Calculated mean nearest-neighbour distance, density and formation energy of crystals that contain arsenic

The table lists the mean nearest-neighbour distance, density and formation energy of 13 crystals that contain arsenic. All values were calculated with PBE+D3(BJ) in VASP 6.6.1.

```
crystal	structure	mean nearest-neighbour distance (Å)	density (g/cm³)	formation energy (eV/atom)
Al2B4AsN5	P-3m1	1.82	2.9	-0.242
Sb3AsTe4Se2	R3m	2.91	6.5	-0.114
SbAsO4	P2_1/m	1.77	4.8	-1.295
Lu2Bi2AsCl	P3m1	2.95	8.9	-0.646
Bi2SbAsTe5Se	Pm	2.95	7.2	-0.152
As8S9	R-3m	2.52	4.3	-0.166
ScIn2Sb2As	P-6m2	2.72	5.0	-0.149
SnPbAs2	R3m	2.67	5.9	0.093
AlAsTe2Se2	P-6m2	2.73	6.1	-0.132
Al6Sb3As2P	Cm	2.47	3.9	-0.218
Al2SbAsO8	P222	1.80	3.4	-1.636
Zn2AsI	R3m	2.48	5.1	-0.307
AsP2	Pa-3	2.27	4.1	0.150
```

Among these crystals, the density is highest for Lu2Bi2AsCl (8.9 g/cm³). It is lowest for Al2B4AsN5 (2.9 g/cm³). In most cases, the crystal with the higher density also has the larger mean nearest-neighbour distance.

Compare SbAsO4 with Al6Sb3As2P. The density is higher for SbAsO4 (4.8 g/cm³ against 3.9 g/cm³). The mean nearest-neighbour distance is smaller for SbAsO4 (1.77 Å against 2.47 Å). This runs against the tendency. Consider the 3 crystals that contain selenium. Their density has a mean of 6.6 g/cm³. The other crystals have a mean density of 4.8 g/cm³. Whether each of these crystals can be made is not shown by these calculations. Some have so far existed only on paper.